For 10 crystals that contain copper, the following table gives the Fermi velocity and density of states near the Fermi level. These values come from calculations with LDA, carried out in Quantum ESPRESSO. Before these calculations, the crystal structures had been relaxed with a different method, namely PBE. While the other values are calculated, the mean atomic mass simply follows from the chemical formula of each crystal.

| crystal | mean Fermi velocity (×10⁵ m/s) | DOS within 0.2 eV of the Fermi level (states/eV per atom) | mean atomic mass (u) |
|---|---|---|---|
| CuAu (WC type) | 11.012 | 0.31 | 130.26 |
| Cu2Pt (P-3m1) | 8.006 | 0.37 | 107.39 |
| Cu2Pt (I4/mmm) | 7.608 | 0.39 | 107.39 |
| ZrCu2Hg (Heusler) | 5.668 | 0.34 | 104.73 |
| ZrCu2Ag (Heusler) | 4.092 | 0.75 | 81.55 |
| Zn2CuAg (P4/mmm) | 11.975 | 0.26 | 75.54 |
| CuSe (P4_2/mmc) | 7.327 | 0.35 | 71.26 |
| CoNiCu2 (Pmm2) | 2.401 | 1.10 | 61.18 |
| ZnCuO2 (P-4m2) | 1.817 | 0.70 | 40.23 |
| MgCuO2 (P-6m2) | 2.900 | 0.46 | 29.96 |

The table suggests that the density of states near the Fermi level runs against the Fermi velocity, so that a higher Fermi velocity generally goes along with a lower density of states near the Fermi level. Compare Cu2Pt (P-3m1) with ZrCu2Hg: Cu2Pt (P-3m1) has the higher Fermi velocity, 8.006 ×10⁵ m/s against 5.668 ×10⁵ m/s, while its density of states near the Fermi level of 0.37 states/eV per atom is higher than the 0.34 states/eV per atom of ZrCu2Hg. The density of states near the Fermi level ranges from 0.26 states/eV per atom for Zn2CuAg up to 1.10 states/eV per atom for CoNiCu2, so these two crystals mark the lowest and the highest density of states near the Fermi level in the table.